Calculated with PBE+D3 in CP2K, the ionisation energy and band gap of 6 films that contain calcium are collected in the table below. Before these calculations, all structures had been relaxed with PBE.

```
crystal          crystal structure    film  ionisation energy (eV)  band gap (eV)
Ca2NF(11-20)                  R-3m   5.3 Å                   2.748          0.390
CaGa2P2(11-20)            P6_3/mmc   3.9 Å                   3.825          0.670
CaCd2As2(11-20)              P-3m1   8.9 Å                   4.266          0.400
CaZn2As2(11-20)              P-3m1   4.2 Å                   4.712          1.528
CaH2(100)                     Pnma  11.8 Å                   5.624          3.215
BaCa2F6(010)                  Immm   8.7 Å                   7.052          4.982
```

The largest band gap in the table belongs to BaCa2F6(010), at 4.982 eV, and the smallest to Ca2NF(11-20), at 0.390 eV. In most pairs, the crystal with the higher ionisation energy also has the larger band gap. CaCd2As2(11-20) and CaGa2P2(11-20) run against this tendency: CaCd2As2(11-20) has the higher ionisation energy (4.266 eV against 3.825 eV), yet its band gap is smaller, 0.400 eV against 0.670 eV.